This page gathers minimum direct gaps for 18 crystals that contain gallium. None of these numbers are measured. They come from PBE0 calculations run in VASP 6.6.1. Structure relaxation was done beforehand, using PBE. Unlike the other columns, the mean atomic mass is taken from the formula and not from the calculations.

<table>
<tr><th>crystal</th><th>mean atomic mass (u)</th><th>minimum direct gap (eV)</th></tr>
<tr><td>GaSb (zinc blende)</td><td>95.7</td><td>1.1</td></tr>
<tr><td>AlGa6Sb7 (Cm)</td><td>92.7</td><td>1.2</td></tr>
<tr><td>Al2Ga3Sb5 (I-4m2)</td><td>87.2</td><td>1.3</td></tr>
<tr><td>Ga2SbAs (P3m1)</td><td>84.0</td><td>0.6</td></tr>
<tr><td>AlGaInAs3 (P3m1)</td><td>72.7</td><td>1.3</td></tr>
<tr><td>GaInP2 (P-4m2)</td><td>61.6</td><td>2.3</td></tr>
<tr><td>Ga6SbAsP4 (Cm)</td><td>61.6</td><td>1.6</td></tr>
<tr><td>Ga2InP3 (P3m1)</td><td>57.9</td><td>2.4</td></tr>
<tr><td>GaInCu2O4 (Pnnm)</td><td>47.0</td><td>2.6</td></tr>
<tr><td>YGaN2 (P-4m2)</td><td>46.7</td><td>3.5</td></tr>
<tr><td>GaInO3 (P6_3/mmc)</td><td>46.5</td><td>3.9</td></tr>
<tr><td>ScAlGaInS6 (R3)</td><td>44.9</td><td>3.4</td></tr>
<tr><td>AlGaInN3 (P3m1)</td><td>42.3</td><td>2.6</td></tr>
<tr><td>ScGa2BP4 (Pm)</td><td>39.9</td><td>2.4</td></tr>
<tr><td>Y3Sc4GaN8 (Pm)</td><td>39.3</td><td>2.1</td></tr>
<tr><td>AlGaCu2O4 (C2/m)</td><td>36.0</td><td>3.7</td></tr>
<tr><td>ScGaN2 (P-4m2)</td><td>35.7</td><td>4.6</td></tr>
<tr><td>Al5GaN6 (P31m)</td><td>24.1</td><td>5.7</td></tr>
</table>

If you compare pairs of crystals, the one with the higher mean atomic mass mostly has the smaller minimum direct gap. An example that breaks the pattern: YGaN2 (mean atomic mass 46.7 u, minimum direct gap 3.5 eV) and Y3Sc4GaN8 (mean atomic mass 39.3 u, minimum direct gap 2.1 eV). Although the mean atomic mass of YGaN2 is higher, its minimum direct gap is larger. The minimum direct gap ranges from 0.6 eV for Ga2SbAs up to 5.7 eV for Al5GaN6.